Table: formation energy, Young's modulus, density and Debye temperature of crystals that contain arsenic

This entry records the formation energy, Young's modulus, density and Debye temperature of 12 crystals that contain arsenic. The values came from PBEsol calculations run in VASP 6.6.1.

| crystal | structure | formation energy (eV/atom) | Young's modulus (GPa) | density (g/cm³) | elastic Debye temperature (K) |
|---|---|---|---|---|---|
| TaNbAs4 | Cm | −0.56 | 244.67 | 9.0 | 423 |
| ZnAlAsS | R3m | −0.62 | 94.43 | 3.9 | 368 |
| Mg6SbAs3 | R-3m | −0.39 | 72.93 | 3.3 | 337 |
| AlGa3SbAs3 | Pmm2 | −0.27 | 97.06 | 5.0 | 318 |
| Ga4SbAs3 | P6_3mc | −0.23 | 94.77 | 5.4 | 304 |
| AlInAs2 | R3m | −0.29 | 82.15 | 4.8 | 293 |
| In2AsP | R-3m | −0.04 | 84.84 | 6.5 | 267 |
| In3SbAsP | Imm2 | −0.12 | 64.59 | 5.4 | 231 |
| BaAuAs | P-6m2 | −0.94 | 82.13 | 8.5 | 216 |
| Cs2AgAsCl6 | Fm-3m | −1.27 | 34.50 | 4.0 | 199 |
| InAsS4 | I-4 | −0.20 | 26.40 | 3.5 | 196 |
| In2BiAs | I-42d | −0.05 | 50.87 | 6.5 | 180 |

TaNbAs4 came out with the highest Young's modulus (244.67 GPa), while InAsS4 had the lowest Young's modulus (26.40 GPa). A higher Debye temperature tended to go with a higher Young's modulus in this table. Mg6SbAs3 and In2AsP were one exception. Although Mg6SbAs3 had the higher Debye temperature (337 K, against 267 K for In2AsP), its Young's modulus of 72.93 GPa was lower than the 84.84 GPa of In2AsP.